Calculated maximum shift of a host atom and defect formation energy of point defects in crystals that contain hydrogen

For 12 point defects in crystals that contain hydrogen, the table gives maximum shift of a host atom and defect formation energy as calculated with PET-OMat-S in UPET 0.3.1.

| crystal | crystal structure | defect | max. shift of a host atom (Å) | defect formation energy (eV) |
|---|---|---|---|---|
| TiH2 | fluorite | Ti vacancy, cell of 47 atoms | 0.1 | 0.56 |
| Ti2WMoH2 | Cm | B interstitial, cell of 25 atoms | 1.2 | 0.64 |
| AcH2 | fluorite | Ac vacancy, cell of 47 atoms | 0.3 | 0.92 |
| RbMgH3 | cubic perovskite | H vacancy, cell of 39 atoms | 0.1 | 1.16 |
| Mg2AsH | P4/mmm | H interstitial, cell of 33 atoms | 1.0 | 1.29 |
| KCuH3 | I4/mcm | C interstitial, cell of 31 atoms | 1.5 | 1.34 |
| RbGaSbH | P3m1 | Rb interstitial, cell of 37 atoms | 0.6 | 1.41 |
| NaLi3H4 | Pm-3m | Na vacancy, cell of 31 atoms | 0.2 | 1.80 |
| LiH2N | I-4 | H vacancy (site 2 of 2), cell of 31 atoms | 1.1 | 2.51 |
| CaH2CClO3 | C2/m | Cl vacancy, cell of 31 atoms | 0.3 | 2.77 |
| Ca3SnH2 | Cmcm | Sn vacancy, cell of 23 atoms | 0.1 | 2.95 |
| PbHBrO | Pnma | Pb-on-Br antisite, cell of 32 atoms | 0.2 | 4.14 |

In this table, maximum shift of a host atom and defect formation energy show no clear relation. The defect formation energy ranges from 0.56 eV for the Ti vacancy in TiH2 to 4.14 eV for the Pb-on-Br antisite in PbHBrO.

Only neutral defects are considered, and atoms added or removed are exchanged with the pure elements.